## Table of longitudinal speed of sound and density for crystals that contain gallium

We have now calculated the longitudinal speed of sound and density for 12 crystals that contain gallium, using r2SCAN+rVV10 in the unnamed code, and the results are collected in the table. The mean atomic mass needs no calculation, since the formula fixes it.

| crystal | structure | mean atomic mass (u) | longitudinal speed of sound (km/s) | density (g/cm³) |
|---|---|---|---|---|
| Ga2Te2S | Cc | 85.3 | 3.259 | 4.9 |
| GaInCu2Se4 | I-42m | 78.4 | 4.291 | 5.7 |
| GaInAs2 | R3m | 83.6 | 4.532 | 5.5 |
| GaCuSe2 | P-4m2 | 72.8 | 4.533 | 5.6 |
| GaAlSb2 | P-4m2 | 85.1 | 4.544 | 4.9 |
| GaInAs2 | Amm2 | 83.6 | 4.557 | 5.5 |
| GaInAs2 | P-4m2 | 83.6 | 4.561 | 5.5 |
| GaAlAs2 | P-4m2 | 61.6 | 5.515 | 4.5 |
| YGa2N3 | P-3m1 | 45.1 | 6.931 | 6.8 |
| GaAlP2 | P-4m2 | 39.7 | 7.086 | 3.2 |
| GaBO3 | R-3c | 25.7 | 8.705 | 5.0 |
| GaAlN2 | P-4m2 | 31.2 | 8.771 | 4.8 |

On the whole, the mean atomic mass goes down as the longitudinal speed of sound goes up, although some crystals may not fit the trend. Compare GaAlSb2 with GaInCu2Se4. The longitudinal speed of sound is higher for GaAlSb2 (4.544 km/s against 4.291 km/s), but the mean atomic mass of GaAlSb2 is higher (85.1 u against 78.4 u). GaAlN2 comes out on top for longitudinal speed of sound with 8.771 km/s, while Ga2Te2S sits at the bottom with 3.259 km/s.